Computed values of band gaps: crystals of space group C2/m

This table contains calculated band gaps for 9 crystals of space group C2/m. Method: optB86b-vdW. Program: VASP. Lattice parameters and atomic positions come from an earlier relaxation with r2SCAN. Unlike the other quantities, the mean atomic mass requires no calculation beyond the formula.

| crystal | mean atomic mass (u) | band gap (eV) |
|---|---|---|
| Ta6C5 | 104.16 | 0.0 |
| NbWGe4 | 94.54 | 0.0 |
| WP2 | 81.93 | 0.0 |
| MgSn2Pb3Te6 | 137.41 | 0.6 |
| AlIn2Cu3O6 | 45.27 | 0.9 |
| Mg2Nb2O7 | 31.49 | 3.4 |
| Sr2Nb2O7 | 43.00 | 4.1 |
| Ca2Nb2O7 | 34.36 | 4.1 |
| Ba2Nb2O7 | 52.04 | 4.3 |

Averaged over the 5 crystals that contain oxygen, the band gap is 3.4 eV. Over the others it is 0.1 eV. The table shows a tendency for the band gap to be smaller in crystals whose mean atomic mass is higher. The tendency does not hold in every case. Compare Ba2Nb2O7 and Mg2Nb2O7: the former has the higher mean atomic mass (52.04 u against 31.49 u), but its band gap is larger (4.3 eV against 3.4 eV). MgSn2Pb3Te6 and NbWGe4 also depart from the tendency. MgSn2Pb3Te6 has the higher mean atomic mass (137.41 u vs. 94.54 u) but the larger band gap (0.6 eV vs. 0.0 eV).